### Point defects in crystals that contain germanium compared by maximum gap near the Fermi level and distance to the site's neighbours

Below are 8 point defects in crystals that contain germanium. For each, maximum gap near the Fermi level and distance to the site's neighbours were computed with rVV10 in the unnamed code.

<table>
<tr><th>crystal</th><th>crystal structure</th><th>defect</th><th>max. gap near the Fermi level (eV)</th><th>mean distance to neighbours (Å)</th></tr>
<tr><td>GeSb2Te4</td><td>R3m</td><td>Hf-doped, cell of 28 atoms</td><td>0.23</td><td>2.95</td></tr>
<tr><td>Ge2Sb2Te5</td><td>P-3m1</td><td>12.5% Sn</td><td>0.29</td><td>3.18</td></tr>
<tr><td>GeS2</td><td>P4_2/nmc</td><td>I-doped, cell of 24 atoms</td><td>0.51</td><td>2.75</td></tr>
<tr><td>Ge7SnSe8</td><td>Cm</td><td>Bi-doped, cell of 32 atoms</td><td>0.51</td><td>2.87</td></tr>
<tr><td>YGe2SbTe5</td><td>P3m1</td><td>14.3% Pb</td><td>0.60</td><td>3.26</td></tr>
<tr><td>GeSb2Te2Se2</td><td>–</td><td>P-doped, sheet, cell of 28 atoms</td><td>0.73</td><td>2.68</td></tr>
<tr><td>PdGeS3</td><td>C2/m</td><td>Si-doped, cell of 30 atoms</td><td>1.01</td><td>2.17</td></tr>
<tr><td>GeS</td><td>Pnma</td><td>Cu-doped, cell of 32 atoms</td><td>1.20</td><td>2.23</td></tr>
</table>

- At the top for distance to the site's neighbours stands YGe2SbTe5 with 14.3% Pb, with 3.26 Å. At the bottom stands Si-doped PdGeS3, with 2.17 Å.
- Distance to the site's neighbours and maximum gap near the Fermi level run in opposite directions, as a rule. A larger distance to the site's neighbours mostly comes with a smaller maximum gap near the Fermi level.
- Compare YGe2SbTe5 with 14.3% Pb with Hf-doped GeSb2Te4. The distance to the site's neighbours is 3.26 Å for YGe2SbTe5 with 14.3% Pb and 2.95 Å for Hf-doped GeSb2Te4. The maximum gap near the Fermi level is 0.60 eV and 0.23 eV. So YGe2SbTe5 with 14.3% Pb has the larger distance to the site's neighbours and yet the larger maximum gap near the Fermi level.
- Split the table. The 3 crystals that contain sulfur average 2.38 Å in distance to the site's neighbours, the remaining ones 2.99 Å.